### Computed surface energy, minimum direct gap, mean nearest-neighbour distance and electron affinity for a set of films with (10-10) faces

For 9 films with (10-10) faces, the surface energy, minimum direct gap, mean nearest-neighbour distance and electron affinity were determined by calculation. The method was r2SCAN and the code was VASP.

| crystal | crystal structure | film | surface energy (J/m²) | minimum direct gap (eV) | mean nearest-neighbour distance (Å) | electron affinity (eV) |
|---|---|---|---|---|---|---|
| HfSiO4(10-10) | P6_3mc | 5.1 Å | 0.49 | 5.27 | 1.685 | 2.7 |
| KAlMo2O8(10-10) | P-3m1 | 4.9 Å | 2.25 | 0.78 | 1.801 | 6.0 |
| ScAl2GaO6(10-10) | P-3m1 | 10.9 Å | 1.36 | 3.02 | 1.873 | 3.2 |
| ZnO(10-10) | wurtzite | 11.2 Å | 1.12 | 1.26 | 1.923 | 4.6 |
| YAuO2(10-10) | P6_3/mmc | 15.3 Å | 0.81 | 3.03 | 2.072 | 2.6 |
| ZnSe(10-10) | wurtzite | 6.9 Å | 0.37 | 2.37 | 2.375 | 3.6 |
| CdTe(10-10) | wurtzite | 7.9 Å | 0.23 | 1.80 | 2.769 | 3.8 |
| HgTe(10-10) | wurtzite | 12.0 Å | 0.12 | 0.62 | 2.798 | 4.5 |
| CsCdBr3(10-10) | P6_3/mmc | 6.6 Å | 0.10 | 3.89 | 2.958 | 2.2 |

- Across the table, the minimum direct gap spans from 0.62 eV in HgTe(10-10) up to 5.27 eV in HfSiO4(10-10).
- In broad terms, the minimum direct gap tends to be smaller where the electron affinity is larger.
- Comparing HfSiO4(10-10) with YAuO2(10-10) illustrates a departure from the trend. With an electron affinity of 2.7 eV against 2.6 eV, HfSiO4(10-10) might be expected to follow the pattern, yet its minimum direct gap of 5.27 eV is larger than the 3.03 eV found for YAuO2(10-10).